## Distance to the site's neighbours and change in volume per atom of point defects in crystals that contain platinum, calculated values

For 13 point defects in crystals that contain platinum, the distance to the site's neighbours and change in volume per atom were computed with SevenNet-0 in SevenNet. The table shows them.

| crystal | crystal structure | defect | mean distance to neighbours (Å) | change in volume (%) |
|---|---|---|---|---|
| PtRh | R-3m | 12.5% Ni | 2.724 | -1.895 |
| Cu2Pt | P-3m1 | Fe-doped, cell of 27 atoms | 2.653 | -1.395 |
| PtO | P4_2/mmc | Cu-doped, cell of 32 atoms | 2.035 | -1.078 |
| Pt2Si | Fmmm | Fe-doped, +1.2% biaxial strain in the (110) plane, cell of 24 atoms | 2.678 | -0.773 |
| Ca6PtO8 | Fm-3m | F-doped, cell of 60 atoms | 2.464 | -0.090 |
| Ni3Pt | Cu3Au type | 25% Ag | 2.596 | 0.184 |
| PtSi | Pnma | Zn-doped, cell of 32 atoms | 2.725 | 0.437 |
| La2AuPt | Amm2 | 12.5% Sr | 3.245 | 0.460 |
| Al3Pt2 | P-3m1 | Ga-doped, cell of 30 atoms | 2.648 | 0.484 |
| PdPtSi | I-4m2 | Au-doped, +3% biaxial strain in the (001) plane, cell of 24 atoms | 2.753 | 0.631 |
| CoNiPt | P3m1 | 11.1% Pd | 2.653 | 1.109 |
| HfPtSi | Pnma | 25% Ag | 2.886 | 1.404 |
| Al4Ni3Pt | P4/mmm | Ga-doped, cell of 32 atoms | 2.645 | 3.500 |

The distance to the site's neighbours is largest for La2AuPt with 12.5% Sr (3.245 Å) and smallest for Cu-doped PtO (2.035 Å). For this set, the change in volume per atom and the distance to the site's neighbours appear unrelated.